Maximum atomic spin moment and distance to the site's neighbours of point defects in crystals that contain barium

The following table summarizes the maximum atomic spin moment and distance to the site's neighbours of 8 point defects in crystals that contain barium, as calculated with SIESTA 5.4.2 at the PBEsol level.

| crystal | crystal structure | defect | max. spin moment of an atom (μB) | mean distance to neighbours (Å) |
|---|---|---|---|---|
| Ba3BiN | P6_3/mmc | 16.7% Al | 0.7 | 3.919 |
| BaWO4 | I4_1/a | Cs-doped, cell of 24 atoms | 0.1 | 2.912 |
| Ba2H3NO6 | P-62m | La-doped, cell of 24 atoms | 0.3 | 2.700 |
| BaLaAlS4 | P2_1/m | Sn-doped, cell of 28 atoms | 0.2 | 2.496 |
| BaSrHf2O6 | Cmmm | 16.7% N | 0.6 | 2.140 |
| Ba3Hf2SnO9 | P-3m1 | N-doped, cell of 30 atoms | 0.8 | 2.134 |
| Ba2ZnMoO6 | Fm-3m | N-doped, cell of 40 atoms | 0.2 | 1.934 |
| Ba2CaOsO6 | Fm-3m | 16.7% N | 0.3 | 1.752 |

The distance to the site's neighbours does not vary in any systematic way with the maximum atomic spin moment for these crystals.